The band gap, mean nearest-neighbour distance and ionisation energy of 8 films with (001) faces that contain fluorine, calculated at the PBE level with VASP, are listed in the table.

```
crystal       crystal structure                     film  band gap (eV)  mean nearest-neighbour distance (Å)  ionisation energy (eV)
KNa2F3(001)                   –   8 Å, Na at the surface            4.7                               2.4719                    6.61
ZnF2(001)                rutile                    4.8 Å            3.8                               1.8987                    7.91
K3Ag2F5(001)                  –  14 Å, Ag at the surface            1.7                               2.5494                    6.16
Rb2K3F5(001)                  –  14 Å, Rb at the surface            4.7                               2.7077                    5.41
MgF2(001)                rutile                    4.6 Å            5.6                               1.9082                    7.57
RbF(001)              rock salt                    8.6 Å            4.8                               2.8438                    5.69
KF(001)                       –    8 Å, K at the surface            5.1                               2.6957                    5.97
CaZnF4(001)              I4_1/a                    5.6 Å            5.0                               1.9981                    8.20
```

With 2.8438 Å, the mean nearest-neighbour distance of RbF(001) is the largest in the set. The smallest mean nearest-neighbour distance, 1.8987 Å, is calculated for ZnF2(001). A larger mean nearest-neighbour distance is generally accompanied by a lower ionisation energy, although the trend is not strict. One counterexample is found in RbF(001), whose mean nearest-neighbour distance is larger than that of Rb2K3F5(001) (2.8438 Å against 2.7077 Å) while its ionisation energy is higher (5.69 eV against 5.41 eV).